Below are 12 films that contain selenium with their mean nearest-neighbour distance and ionisation energy. Each value was calculated in VASP with PBE.

| crystal | crystal structure | film | mean nearest-neighbour distance (Å) | ionisation energy (eV) |
|---|---|---|---|---|
| Pb3TeSe2(100) | Immm | 4.5 Å | 2.895 | 4.609 |
| NaBiSe2(001) | Fd-3m | 12.1 Å | 2.867 | 4.927 |
| Li2Se(110) | antifluorite | 12.8 Å | 2.555 | 5.269 |
| Pd3Pt3Se2S4(100) | – | 9 Å, Se at the surface | 2.324 | 5.201 |
| BiSb3Te5Se(010) | Cm | 8.5 Å | 2.788 | 4.930 |
| Sn2Sb2Se5(010) | Cm | 8.9 Å | 2.748 | 4.671 |
| HgSe(11-20) | wurtzite | 8.9 Å | 2.616 | 5.490 |
| GaPSe4(100) | I-4 | 12.0 Å | 2.261 | 5.835 |
| InAgSe2(110) | I-42d | 4.4 Å | 2.560 | 5.849 |
| Pb2SeS(11-20) | R-3m | 8.6 Å | 2.792 | 4.748 |
| Cd3Hg2Te4Se(100) | I-4m2 | 7.0 Å | 2.776 | 5.118 |
| MgZnSe2(11-20) | P3m1 | 10.4 Å | 2.483 | 5.905 |

Crystals with a larger mean nearest-neighbour distance mostly have a lower ionisation energy. There are exceptions. InAgSe2(110) is an exception. Its mean nearest-neighbour distance is larger than that of Pd3Pt3Se2S4(100) (2.560 Å against 2.324 Å). Yet its ionisation energy is higher: 5.849 eV against 5.201 eV. Mean ionisation energy: 4.886 eV for the 3 crystals that contain tellurium, 5.322 eV for the others.